We calculated the mean nearest-neighbour distance, density of states near the Fermi level and Fermi velocity of 15 crystals of the CsCl type at the LDA level with CP2K. The values are listed in the table below. The mean atomic mass requires no calculation, being determined by the composition of each crystal.

| crystal | mean nearest-neighbour distance (Å) | DOS within 0.2 eV of the Fermi level (states/eV per atom) | mean Fermi velocity (×10⁵ m/s) | mean atomic mass (u) |
|---|---|---|---|---|
| ZnCu | 2.499 | 0.23 | 13.923 | 64.5 |
| MgZn | 2.808 | 0.30 | 13.208 | 44.8 |
| YIn | 3.168 | 0.45 | 4.083 | 101.9 |
| SiSn | 2.968 | 0.52 | 14.541 | 73.4 |
| NiSn | 2.704 | 0.53 | 6.080 | 88.7 |
| LaIn | 3.352 | 0.57 | 3.235 | 126.9 |
| YCu | 2.927 | 0.58 | 5.896 | 76.2 |
| NiHg | 2.653 | 0.58 | 5.741 | 129.6 |
| YAg | 3.064 | 0.66 | 5.456 | 98.4 |
| LaTe | 3.354 | 0.92 | 4.143 | 133.3 |
| LaMg | 3.385 | 0.97 | 3.762 | 81.6 |
| TiCu | 2.606 | 1.09 | 2.638 | 55.7 |
| YZn | 3.009 | 1.17 | 2.769 | 77.1 |
| LaCd | 3.324 | 1.20 | 3.634 | 125.7 |
| YHg | 3.131 | 1.21 | 3.119 | 144.7 |

SiSn shows the highest Fermi velocity of all entries, 14.541 ×10⁵ m/s. At the other end of the range lies TiCu, with 2.638 ×10⁵ m/s. In most cases, a crystal whose density of states near the Fermi level is higher has a Fermi velocity that is lower. The trend does not hold for YCu and YIn. The density of states near the Fermi level is higher for YCu (0.58 states/eV per atom) than for YIn (0.45 states/eV per atom), but the Fermi velocity of YCu, 5.896 ×10⁵ m/s, is higher than the 4.083 ×10⁵ m/s of YIn. The same departure from the trend is seen for LaTe and LaIn: the density of states near the Fermi level is higher for LaTe (0.92 states/eV per atom) than for LaIn (0.57 states/eV per atom), but the Fermi velocity of LaTe (4.143 ×10⁵ m/s) is higher than that of LaIn (3.235 ×10⁵ m/s). Taking the 3 entries that contain zinc separately, we obtain a mean Fermi velocity of 9.967 ×10⁵ m/s, against 5.194 ×10⁵ m/s for the rest of the table.